Calculations with LDA, carried out in SIESTA, gave the minimum direct gap and formation energy of 9 crystals that contain silicon shown in the table. The mean atomic mass in the table was obtained from the chemical formula and was not a result of the calculations.

| crystal | structure | mean atomic mass (u) | minimum direct gap (eV) | formation energy (eV/atom) |
|---|---|---|---|---|
| HfSiC2 | R3m | 57.6 | 1.169 | -0.037 |
| MgSiSeC | R3m | 35.8 | 0.264 | 0.195 |
| Ge2SiN4 | P2_1/m | 32.8 | 3.000 | -0.808 |
| MgSiP2 | Pna2_1 | 28.6 | 1.766 | -0.409 |
| Mg2SiGeN4 | Pc | 25.7 | 3.848 | -1.330 |
| MgZnSi2O6 | R3 | 24.2 | 5.128 | -2.988 |
| SiC | Imm2 | 20.0 | 1.575 | 0.476 |
| SiO2 | P4_12_12 | 20.0 | 5.669 | -3.024 |
| SiO2 | C222_1 | 20.0 | 5.711 | -2.988 |

The formation energy tended to be lower where the minimum direct gap was larger, with some exceptions. The trend was broken by SiC and HfSiC2: although the minimum direct gap was larger for SiC (1.575 eV) than for HfSiC2 (1.169 eV), the formation energy of SiC was higher, at 0.476 eV/atom against -0.037 eV/atom. Of the crystals in the table, SiC had the highest formation energy (0.476 eV/atom) and SiO2 (P4_12_12) the lowest formation energy (-3.024 eV/atom).